For 9 films with (110) faces, the work function, density of states near the Fermi level and mean nearest-neighbour distance were obtained from PBEsol calculations in Quantum ESPRESSO 7.5 and are collected in the following table.

```
crystal       crystal structure                     film  work function (eV)  DOS within 0.2 eV of the Fermi level (states/eV per atom)  mean nearest-neighbour distance (Å)
MoB4(110)                  Immm                   10.1 Å               5.131                                                      0.242                                1.830
Cu(110)                     fcc                   10.1 Å               4.586                                                      0.312                                2.473
Al2Cu(110)                    –  12 Å, Al at the surface               4.537                                                      0.343                                2.477
Zr5Te4(110)                I4/m                    7.6 Å               3.687                                                      0.481                                2.886
TiAlRu2(110)             P4/mmm                    8.5 Å               4.681                                                      0.695                                2.560
TiNbCu2(110)               P4mm                    4.4 Å               4.303                                                      1.184                                2.535
Cs2WCl6(110)              Fm-3m                   10.7 Å               4.221                                                      1.466                                2.618
Ti(110)                     fcc                    8.6 Å               3.365                                                      1.514                                2.750
Rh(110)                     fcc                    6.7 Å               4.652                                                      1.831                                2.576
```

The highest density of states near the Fermi level in the table is found for Rh(110) (1.831 states/eV per atom), and the lowest for MoB4(110) (0.242 states/eV per atom). A larger mean nearest-neighbour distance is generally accompanied by a higher density of states near the Fermi level, although the trend is not strict. This tendency does not hold for Zr5Te4(110) and Rh(110). Although Zr5Te4(110) has the larger mean nearest-neighbour distance of the two (2.886 Å against 2.576 Å), its density of states near the Fermi level, 0.481 states/eV per atom, is lower than that of Rh(110), 1.831 states/eV per atom. For TiNbCu2(110) and Rh(110), the mean nearest-neighbour distance is practically identical, at 2.535 Å and 2.576 Å, whereas the density of states near the Fermi level differs markedly, at 1.184 states/eV per atom and 1.831 states/eV per atom.